Point defects in crystals that contain niobium: change in volume per atom, density of states near the Fermi level and distance to the site's neighbours

The table below lists the change in volume per atom, density of states near the Fermi level and distance to the site's neighbours of 12 point defects in crystals that contain niobium, all calculated with r2SCAN in the unnamed code.

| crystal | crystal structure | defect | change in volume (%) | DOS within 0.4 eV of the Fermi level (states/eV per atom) | mean distance to neighbours (Å) |
|---|---|---|---|---|---|
| Nb2AlC | P6_3/mmc | Pb-doped, cell of 32 atoms | 1.5 | 0.359 | 3.0297 |
| Nb3Au2 | I4/mmm | Mo-doped, cell of 25 atoms | -0.7 | 0.597 | 3.0149 |
| NbAl2Ni | I-4m2 | Si-doped, cell of 36 atoms | -0.5 | 0.783 | 2.7247 |
| NbC | rock salt | P-doped, cell of 54 atoms | 1.7 | 0.366 | 2.4237 |
| HfTaNb4N6 | Amm2 | P-doped, cell of 24 atoms | 4.3 | 0.289 | 2.3719 |
| NbN | WC type | Ru-doped, cell of 36 atoms | -0.2 | 0.145 | 2.3172 |
| Hf3TaNb2N6 | P3m1 | Zr-doped, cell of 48 atoms | 0.2 | 0.291 | 2.2510 |
| Zr2NbC2N | P-3m1 | W-doped, cell of 24 atoms | -0.9 | 0.249 | 2.2470 |
| NbMo3C2N2 | P3m1 | B-doped, cell of 32 atoms | 0.6 | 0.294 | 2.2202 |
| Nb2C | CdI2 type | B-doped, −1% biaxial strain in the (0001) plane, cell of 27 atoms | 0.2 | 0.427 | 2.2137 |
| Nb4N3 | I4/mmm | B-doped, cell of 35 atoms | 1.0 | 0.407 | 2.1878 |
| Nb2CN | R-3m | 25% Ti | -2.9 | 0.332 | 2.1775 |

No clear pattern links density of states near the Fermi level and distance to the site's neighbours among these crystals. On average, the density of states near the Fermi level comes to 0.287 states/eV per atom for the 7 crystals that contain nitrogen, and to 0.506 states/eV per atom for the rest.